For 8 films that contain silver, the table gives the density of states near the Fermi level and mean nearest-neighbour distance as calculated with PBEsol in the unnamed plane-wave code.

| crystal | crystal structure | film | DOS within 0.2 eV of the Fermi level (states/eV per atom) | mean nearest-neighbour distance (Å) |
|---|---|---|---|---|
| ZrAg5(110) | P4/mmm | 8.3 Å | 0.6 | 2.8378 |
| AgAu2Pd2(0001) | – | 12 Å, Pd at the surface | 0.6 | 2.7983 |
| Al3Ag(11-20) | P-6m2 | 10.1 Å | 0.4 | 2.7278 |
| SrAg2(110) | Imma | 6.0 Å | 0.4 | 2.8873 |
| AgAu3(010) | C2/m | 8.6 Å | 0.3 | 2.7954 |
| CuAg2Sn(010) | P2_1/m | 9.1 Å | 0.3 | 2.7104 |
| Cd2Ag3BiO6(010) | C2/m | 15.2 Å | 0.2 | 2.0893 |
| In2AgAuO4(11-20) | P-6m2 | 6.6 Å | 0.1 | 2.0496 |

The density of states near the Fermi level and the mean nearest-neighbour distance tend to increase together across the table. An exception is AgAu2Pd2(0001): its density of states near the Fermi level is higher than that of SrAg2(110) (0.6 states/eV per atom against 0.4 states/eV per atom), yet its mean nearest-neighbour distance is smaller (2.7983 Å against 2.8873 Å). In the table, the largest mean nearest-neighbour distance belongs to SrAg2(110) (2.8873 Å) and the smallest mean nearest-neighbour distance to In2AgAuO4(11-20) (2.0496 Å).